So far I have finished 10 films with (100) faces. The table shows their density of states near the Fermi level and work function, all calculated with revPBE in Quantum ESPRESSO. I did not relax the structures in this step. They come from an earlier relaxation with PBE.

```
crystal       crystal structure                    film  DOS within 0.2 eV of the Fermi level (states/eV per atom)  work function (eV)
Ni2SiGe(100)             Pmn2_1                  10.2 Å                                                      0.399                4.55
Al6Co(100)                    –  9 Å, Al at the surface                                                      0.467                4.05
BaAl4(100)                    –  9 Å, Al at the surface                                                      0.504                3.39
RhIrO4(100)                Cmmm                   9.6 Å                                                      0.729                6.13
W2MoSi6(100)               C2/m                  11.8 Å                                                      0.348                4.66
Y2AlSi2(100)               Immm                  12.2 Å                                                      0.597                3.48
TiAu3(100)               I4/mmm                   8.5 Å                                                      0.741                4.58
Sn(100)                I4_1/amd                  11.9 Å                                                      0.549                3.92
VO2(100)                 rutile                  11.5 Å                                                      0.459                5.70
ZrHfSi2(100)             P2_1/m                  10.6 Å                                                      0.510                3.52
```

As far as these results go, there is no clear link between work function and density of states near the Fermi level. The 4 crystals that contain silicon have a mean density of states near the Fermi level of 0.464 states/eV per atom, while the others average 0.575 states/eV per atom.